Calculated mean nearest-neighbour distance, Young's modulus and maximum zone-centre phonon frequency without LO shift for crystals of space group C2/m that contain molybdenum

What follows is a table of mean nearest-neighbour distance, Young's modulus and maximum zone-centre phonon frequency without LO shift for 12 crystals of space group C2/m that contain molybdenum, computed with PBE in the unnamed code.

```
crystal     mean nearest-neighbour distance (Å)  Young's modulus (GPa)  max. phonon at Γ, no LO shift (cm⁻¹)
Zr2V2WMo                                  2.784                  134.7                                   312
Ti2V2WMo                                  2.694                  141.6                                   369
Hf2V2WMo                                  2.768                  148.7                                   325
TiNbMo2                                   2.724                  150.7                                   252
Nb2V2WMo                                  2.725                  207.1                                   387
Na3WMo2O6                                 2.171                  224.5                                   626
TiAl6Mo                                   2.695                  229.8                                   362
Hf2Mo5N7                                  2.141                  258.6                                   597
W2Mo5                                     2.739                  333.1                                   244
W2MoSi6                                   2.606                  433.7                                   432
HfTiMo2C4                                 2.159                  460.5                                   712
HfTa2Mo2C5                                2.178                  471.3                                   688
```

For W2Mo5 the maximum zone-centre phonon frequency without LO shift is 244 cm⁻¹, the lowest in the set, whereas HfTiMo2C4 reaches 712 cm⁻¹, the highest. In general, a higher maximum zone-centre phonon frequency without LO shift goes with a smaller mean nearest-neighbour distance in this table. An exception shows up with Zr2V2WMo, whose maximum zone-centre phonon frequency without LO shift of 312 cm⁻¹ is higher than that of W2Mo5 (244 cm⁻¹). Its mean nearest-neighbour distance, 2.784 Å, is nonetheless larger than the 2.739 Å of W2Mo5. The 4 crystals that contain hafnium have a mean maximum zone-centre phonon frequency without LO shift of 580 cm⁻¹, the others one of 373 cm⁻¹. In the series Ti2V2WMo 369 cm⁻¹, Zr2V2WMo 312 cm⁻¹, Hf2V2WMo 325 cm⁻¹, the maximum zone-centre phonon frequency without LO shift neither rises nor falls steadily down the group.